# Crystals of 5 elements, with volume per atom and elastic constant C33

Here are 10 crystals of 5 elements. The volume per atom and elastic constant C33 in each row come from MACE-MPA-0 calculations run in MACE.

| crystal | structure | volume per atom (Å³) | C33 (GPa) |
|---|---|---|---|
| BaSrTiNbO6 | P4/nmm | 13.39 | 290.0 |
| HfTa2NbAl2Co6 | P3m1 | 13.46 | 269.3 |
| ZrHfTiSiO8 | I-4 | 10.60 | 266.4 |
| MnCo2Ni2CuPt2 | P4/mmm | 12.78 | 232.6 |
| Sr2MgNb2PbO9 | P-3m1 | 13.46 | 219.3 |
| BaZrHfSnO6 | R3m | 15.21 | 201.5 |
| Al4Ga4As3PN4 | R3m | 16.53 | 180.8 |
| GaFeSbAsO6 | R3 | 13.69 | 114.9 |
| BaSrCuTeO2 | P4/mmm | 21.11 | 82.0 |
| CeCu2BiSe2O2 | P4mm | 17.76 | 80.5 |

Crystals with a higher elastic constant C33 mostly have a smaller volume per atom. ZrHfTiSiO8 and BaSrTiNbO6 are one counterexample. The elastic constant C33 of BaSrTiNbO6 (290.0 GPa) is higher than that of ZrHfTiSiO8 (266.4 GPa), but the volume per atom of BaSrTiNbO6 (13.39 Å³) is larger than that of ZrHfTiSiO8 (10.60 Å³). The elastic constant C33 ranges from 80.5 GPa for CeCu2BiSe2O2 up to 290.0 GPa for BaSrTiNbO6. These results say nothing about whether every crystal here can actually be made. Some exist only on paper.